### Tabulated net spin moment per atom and formation energy for crystals of space group I4/mmm

The net spin moment per atom and formation energy of 14 crystals of space group I4/mmm were calculated with PBE by means of Quantum ESPRESSO. The values are reported in the table below.

```
crystal        net moment per atom (μB)  formation energy (eV/atom)
MnNi2                             1.525                        0.00
MnNi4Cu3                          0.608                        0.01
TiAg3                             0.000                        0.09
Ga2FeNi5N2                        0.213                       -0.14
MnCo2Ni                           1.754                        0.07
Fe12Pt2SiGe                       1.825                       -0.13
SrCaCr2O4                         0.750                       -2.11
Ni3Pd2                            0.533                        0.03
Sr4Ti2NbSnO12                     0.042                       -2.79
MnPt4                             0.767                       -0.18
TiAu3                             0.078                       -0.30
BaMnBiAs                          0.000                       -0.62
Fe2Pd3                            1.456                       -0.04
Fe3Pd2                            1.774                       -0.06
```

When the 3 crystals that contain titanium are taken separately, their net spin moments per atom average 0.040 μB. The other crystals average 1.019 μB. The net spin moment per atom and the formation energy do not appear to be related in any clear way for the crystals listed here.